The table below lists the work function and density of states near the Fermi level of 15 films with (11-20) faces, as calculated with optB86b-vdW in VASP 6.6.1. The geometries were not relaxed with the method used here but beforehand with PBEsol.

| crystal | crystal structure | film | work function (eV) | DOS within 0.2 eV of the Fermi level (states/eV per atom) |
|---|---|---|---|---|
| K2Sn2TeC(11-20) | P3m1 | 5.7 Å | 2.255 | 0.256 |
| Ba2N(11-20) | R-3m | 9.8 Å | 2.392 | 0.442 |
| TiTaCN(11-20) | R3m | 9.2 Å | 3.837 | 0.359 |
| Bi(11-20) | R-3m | 13.6 Å | 4.151 | 0.302 |
| CoAg(11-20) | WC type | 9.3 Å | 4.451 | 1.217 |
| ZnAl4Pd(11-20) | R-3m | 8.3 Å | 4.558 | 0.448 |
| NiCu(11-20) | R-3m | 7.4 Å | 4.654 | 0.993 |
| CuAuSn2(11-20) | P-3m1 | 8.5 Å | 4.674 | 0.427 |
| CoCu(11-20) | WC type | 8.6 Å | 4.680 | 1.081 |
| Ta2Nb3N5(11-20) | – | 7 Å, Ta at the surface | 4.684 | 0.550 |
| WSiC2(11-20) | P3m1 | 9.3 Å | 4.758 | 0.348 |
| Al3CoCu(11-20) | P3m1 | 6.1 Å | 4.789 | 0.561 |
| NbB2(11-20) | – | 9 Å, Nb at the surface | 4.867 | 0.315 |
| SnGeSiC(11-20) | R3m | 5.6 Å | 4.923 | 0.443 |
| NiS(11-20) | R3m | 14.1 Å | 5.416 | 0.422 |

In this table, work function and density of states near the Fermi level show no clear relation to each other. A similar work function does not mean a similar density of states near the Fermi level. For NiCu(11-20) the values are 4.654 eV and 0.993 states/eV per atom, for Ta2Nb3N5(11-20) they are 4.684 eV and 0.550 states/eV per atom.